This table holds the band gap and effective hole mass that I calculated for 9 crystals of space group Pm. The calculations were done with PBE in GPAW.

```json
[
  {"crystal": "KNaH2Se2", "band gap (eV)": 2.3, "hole mass (mₑ)": 0.78},
  {"crystal": "Mg3Zn5Se7S", "band gap (eV)": 1.6, "hole mass (mₑ)": 0.35},
  {"crystal": "TiSi2SnO8", "band gap (eV)": 1.6, "hole mass (mₑ)": 1.62},
  {"crystal": "Si5SnC6", "band gap (eV)": 0.9, "hole mass (mₑ)": 0.55},
  {"crystal": "Zn8TeSe2S5", "band gap (eV)": 0.8, "hole mass (mₑ)": 0.34},
  {"crystal": "Zn3CdTe3S", "band gap (eV)": 0.7, "hole mass (mₑ)": 0.22},
  {"crystal": "ZnCd5Se5S", "band gap (eV)": 0.5, "hole mass (mₑ)": 0.17},
  {"crystal": "AlGa2BAs4", "band gap (eV)": 0.5, "hole mass (mₑ)": 0.12},
  {"crystal": "Bi2Sb2Te5Se", "band gap (eV)": 0.5, "hole mass (mₑ)": 0.26}
]
```

On the whole, a larger band gap goes with a larger effective hole mass in this table. An exception is KNaH2Se2: its band gap (2.3 eV) is larger than that of TiSi2SnO8 (1.6 eV), yet its effective hole mass (0.78 mₑ) is smaller than that of TiSi2SnO8 (1.62 mₑ). Averaged over the 3 crystals that contain tellurium, the band gap is 0.7 eV, against 1.2 eV for the remaining ones.